Below are the density of states near the Fermi level, surface energy and mean nearest-neighbour distance of 12 films with (10-10) faces. All values come from calculations with PBEsol in Quantum ESPRESSO.

| crystal | crystal structure | film | DOS within 0.2 eV of the Fermi level (states/eV per atom) | surface energy (J/m²) | mean nearest-neighbour distance (Å) |
|---|---|---|---|---|---|
| HfTaC2(10-10) | R-3m | 4.6 Å | 0.6 | 4.27 | 2.08 |
| Ta2V3Si(10-10) | P6_3/mmc | 4.2 Å | 1.5 | 3.22 | 2.45 |
| ZrTi2N3(10-10) | P-3m1 | 5.3 Å | 0.6 | 2.99 | 1.94 |
| Ti2O(10-10) | CdI2 type | 7.7 Å | 1.4 | 2.87 | 2.04 |
| TiN(10-10) | NiAs type | 7.6 Å | 0.4 | 2.48 | 2.05 |
| Pt2Si(10-10) | P-62m | 16.9 Å | 0.2 | 1.79 | 2.41 |
| La(10-10) | hcp | 12.7 Å | 1.8 | 0.85 | 3.59 |
| In3Ag2(10-10) | P-3m1 | 12.2 Å | 0.5 | 0.76 | 2.81 |
| Al3Cu(10-10) | P-3m1 | 9.7 Å | 0.3 | 0.76 | 2.55 |
| PdSe(10-10) | NiAs type | 13.3 Å | 0.5 | 0.62 | 2.59 |
| BaMoS3(10-10) | P6_3/mmc | 11.5 Å | 0.5 | 0.31 | 2.57 |
| CsZrBr3(10-10) | P6_3/mmc | 6.9 Å | 0.5 | 0.10 | 2.92 |

Crystals with a higher surface energy tend to have a smaller mean nearest-neighbour distance, though not without exception. An exception can be seen in La(10-10) and BaMoS3(10-10). With a surface energy of 0.85 J/m² against 0.31 J/m², La(10-10) has the higher surface energy, and still its mean nearest-neighbour distance is larger: 3.59 Å against 2.57 Å for BaMoS3(10-10). No crystal in the table has a surface energy above that of HfTaC2(10-10), which is 4.27 J/m², and none has one below that of CsZrBr3(10-10), which is 0.10 J/m². A mean surface energy of 2.78 J/m² is found for the 3 crystals that contain titanium, against 1.41 J/m² for the remaining ones.